This table covers 11 crystals that contain bismuth. The columns give density and formation energy, calculated with PBE+D3(BJ) using the unnamed code.

| crystal | structure | density (g/cm³) | formation energy (eV/atom) |
|---|---|---|---|
| Sc2InBiTe6 | Pm | 6.457 | -0.6983 |
| Bi4Se3O3 | C2 | 8.210 | -0.6788 |
| BiSbBr | Cm | 7.103 | -0.3275 |
| BiSbI | Cm | 7.316 | -0.2505 |
| Bi2Sb2Te5Se | Pm | 7.218 | -0.2036 |
| Y2Bi2PCl | P3m1 | 6.543 | -0.7877 |
| BiSbCl | Cm | 6.635 | -0.3792 |
| BiSb3Te5Se | R3m | 6.910 | -0.1667 |
| BiSbTe2Se | Pm | 7.136 | -0.2238 |
| BiAsTe2S | R3m | 7.050 | -0.1071 |
| BiAs3Te5Se | Cm | 6.828 | -0.0396 |

The highest formation energy belongs to BiAs3Te5Se. The lowest belongs to Y2Bi2PCl. In these data, the formation energy does not follow the density in any clear way. In the series BiSbCl -0.3792 eV/atom, BiSbBr -0.3275 eV/atom, BiSbI -0.2505 eV/atom, one element moves down a group. The formation energy rises at each step.